The table lists the lattice parameter a, band gap and formation energy of 8 crystals of space group Pmm2 that contain selenium, which I calculated with r2SCAN+D3(BJ) in GPAW 26.7.0.

```
crystal        a (Å)  band gap (eV)  formation energy (eV/atom)
NbMo3Se8      3.3439          0.000                     -0.8106
NbWMo2Se8     3.3426          0.000                     -0.7786
TiW2MoSe8     3.3280          0.000                     -0.7616
NbW2MoSe8     3.3402          0.000                     -0.7471
Zn2Be2TeSe3   3.8747          2.109                     -0.7434
NbW3Se8       3.3382          0.000                     -0.7129
ZnBe2CdTeSe3  3.9058          1.567                     -0.6918
Be2Cd2TeSe3   3.9613          1.425                     -0.6595
```

- Broadly, the lattice parameter a rises with the band gap across the table, though not in every case.
- This does not hold for Zn2Be2TeSe3 and Be2Cd2TeSe3. With 2.109 eV against 1.425 eV, Zn2Be2TeSe3 has the larger band gap, yet its lattice parameter a is smaller: 3.8747 Å against 3.9613 Å.
- The mean lattice parameter a is 3.9139 Å for the 3 crystals that contain tellurium and 3.3386 Å for the remaining ones.